The values in this table come from LDA calculations in CP2K and cover the lattice parameter b, density of states near the Fermi level and mean nearest-neighbour distance of 9 crystals of space group C2/m that contain antimony. The mean atomic mass in the table follows from the formula and is not a calculated result.

| crystal | b (Å) | DOS within 0.2 eV of the Fermi level (states/eV per atom) | mean atomic mass (u) | mean nearest-neighbour distance (Å) |
|---|---|---|---|---|
| GaInSbP | 5.497 | 0.37 | 84 | 2.749 |
| Sb2AsPF | 3.880 | 0.19 | 74 | 2.380 |
| GaInSbAs | 5.597 | 0.37 | 95 | 2.798 |
| InSb | 3.938 | 0.51 | 118 | 3.170 |
| Bi4SbIO4 | 3.930 | 0.09 | 115 | 2.494 |
| Ga2Sb2Te3Se3 | 3.959 | 0.26 | 100 | 2.711 |
| Sb4As3I3 | 4.028 | 0.44 | 109 | 2.794 |
| InSbTe2Se | 4.137 | 0.27 | 114 | 2.905 |
| Ni3Sn2Sb2 | 3.995 | 0.42 | 94 | 2.552 |

Bi4SbIO4 marks the lower end of the density of states near the Fermi level values with 0.09 states/eV per atom, and InSb the upper end with 0.51 states/eV per atom. Crystals with a higher density of states near the Fermi level mostly have a larger mean nearest-neighbour distance as well. Counter to this tendency, the mean nearest-neighbour distance of Ni3Sn2Sb2 (2.552 Å) is smaller than that of InSbTe2Se (2.905 Å), even though the density of states near the Fermi level of Ni3Sn2Sb2 is higher (0.42 states/eV per atom vs 0.27 states/eV per atom).